For 8 crystals of space group R-3m, the density and volume per atom were calculated with PBE. The calculations were run in VASP, and the results are collected in the table below. The mean atomic mass is not a calculated result. It follows directly from the chemical formula.

```
crystal  mean atomic mass (u)  density (g/cm³)  volume per atom (Å³)
Y2GeS4                  54.10              4.2                 21.55
BaGe3F2                 65.54              4.8                 22.67
Ta2GeO                 112.63             12.9                 14.46
Al2P3                   29.38              3.0                 16.45
Ag2Ir                  135.99             13.8                 16.35
Cu2Mo                   74.35              9.5                 13.05
NaCa                    31.53              1.3                 40.55
Al3As2                  46.16              4.0                 19.32
```

The volume per atom ranges from 13.05 Å³ for Cu2Mo to 40.55 Å³ for NaCa. A higher density usually goes together with a smaller volume per atom in this table. BaGe3F2 and Al2P3 run against this tendency. BaGe3F2 has the higher density (4.8 g/cm³ against 3.0 g/cm³), yet its volume per atom is larger (22.67 Å³ against 16.45 Å³). A larger volume per atom does not make BaGe3F2 less dense than Al2P3. The atoms of BaGe3F2 are heavier on average, 65.54 u compared with 29.38 u. Because density is mean atomic mass over volume per atom, the heavier atoms lead to the higher density. Ag2Ir and Cu2Mo likewise do not follow the tendency. With 13.8 g/cm³, Ag2Ir has a higher density than Cu2Mo, which reaches 9.5 g/cm³. The volume per atom of Ag2Ir is nonetheless larger, at 16.35 Å³ against 13.05 Å³. Ag2Ir has the larger volume per atom and yet the higher density. This follows from the mean atomic mass, which is 135.99 u for Ag2Ir against 74.35 u for Cu2Mo. Density equals mean atomic mass divided by volume per atom. The heavier atoms of Ag2Ir more than make up for the extra volume.